### The Young's modulus and Poisson's ratio of crystals of space group P4/mmm compared

The table below lists the Young's modulus and Poisson's ratio of 14 crystals of space group P4/mmm, all calculated with PBE in CP2K.

| crystal | Young's modulus (GPa) | Poisson's ratio |
|---|---|---|
| Pt2SiGe | 48.2 | 0.4502 |
| AlTlSeS | 42.3 | 0.3658 |
| Re3W | 341.9 | 0.3376 |
| WSnO4 | 260.8 | 0.2912 |
| CdSnSeS | 71.3 | 0.2882 |
| LiInS | 44.5 | 0.2507 |
| ScInN2 | 276.9 | 0.2420 |
| NbAlC2 | 388.3 | 0.2414 |
| RhRu | 447.5 | 0.2404 |
| ZrTiN2 | 407.8 | 0.2366 |
| Sr2SeS | 72.8 | 0.2232 |
| TaVC2 | 522.0 | 0.2157 |
| YScN2 | 317.2 | 0.1971 |
| Hf2CN | 469.9 | 0.1923 |

Broadly speaking, the crystals with a higher Young's modulus are those with a lower Poisson's ratio, though the link is a tendency rather than a rule. One exception is Re3W compared with Sr2SeS. Its Young's modulus of 341.9 GPa exceeds the 72.8 GPa of Sr2SeS, while its Poisson's ratio of 0.3376 is higher than the 0.2232 of Sr2SeS.